This table gives 12 films with (010) faces with their work function and density of states near the Fermi level, calculated in SIESTA 5.4.2 with PBEsol. Before these runs, each structure was relaxed with PBE.

```
crystal,crystal structure,film,work function (eV),DOS within 0.2 eV of the Fermi level (states/eV per atom)
Al6CoNi3Ru2(010),Cmmm,12.5 Å,4.797,0.447
Pt2SiGe(010),P2_1/m,7.4 Å,4.695,0.410
W3Mo2(010),Fmmm,6.8 Å,4.648,0.914
NiPtSi2(010),Pmc2_1,11.7 Å,4.616,0.499
NiPtSiGe(010),Pmc2_1,6.0 Å,4.596,0.626
MoGe2(010),Pnma,7.0 Å,4.429,0.466
ZrTiSi4(010),Amm2,3.6 Å,4.396,1.026
Nb2WMo2(010),Fmm2,6.8 Å,4.372,1.018
HfTiSi4(010),Amm2,7.2 Å,4.338,0.693
HfTiC2(010),Pmmn,6.8 Å,4.068,0.180
ZrTiSi2(010),Pmc2_1,10.4 Å,3.516,0.735
ZrHfNbN3(010),Imm2,6.8 Å,2.382,0.312
```

The highest density of states near the Fermi level belongs to ZrTiSi4(010) (1.026 states/eV per atom), the lowest density of states near the Fermi level to HfTiC2(010) (0.180 states/eV per atom). No clear relation between work function and density of states near the Fermi level shows in this table.